For 12 crystals that contain nitrogen, minimum direct gap and effective hole mass as calculated with PW91 using SIESTA. Before these calculations, all structures were relaxed with PBEsol. Mean atomic mass comes from the formula alone.

| crystal | structure | minimum direct gap (eV) | hole mass (mₑ) | mean atomic mass (u) |
|---|---|---|---|---|
| Mg3AsN | Pnma | 1.531 | 0.22 | 32.4 |
| ScAlGaN3 | I4mm | 0.800 | 0.33 | 30.6 |
| Ga2InN3 | P3m1 | 0.420 | 0.34 | 49.4 |
| Sr3AsN | Pnma | 0.735 | 0.44 | 70.4 |
| Y2Sc2Al3N7 | Cm | 1.456 | 0.47 | 31.9 |
| ScAlN2 | R-3m | 2.571 | 0.48 | 25.0 |
| AlB2PN2 | Cm | 1.609 | 0.51 | 17.9 |
| Lu3InN4 | C2/m | 1.345 | 0.52 | 87.0 |
| Sc2Al3In2N7 | Cm | 2.441 | 0.53 | 35.6 |
| Sc2AlGaN4 | R3m | 1.462 | 0.67 | 30.3 |
| Al5GaN6 | P3m1 | 3.619 | 0.76 | 24.1 |
| Si3N4 | P31c | 4.700 | 1.39 | 20.0 |

Crystals with a larger minimum direct gap mostly have a larger effective hole mass. ScAlN2 and Sc2AlGaN4 go against this. ScAlN2 has the larger minimum direct gap (2.571 eV against 1.462 eV) but a smaller effective hole mass (0.48 mₑ against 0.67 mₑ). The largest effective hole mass belongs to Si3N4 at 1.39 mₑ, the smallest effective hole mass to Mg3AsN at 0.22 mₑ.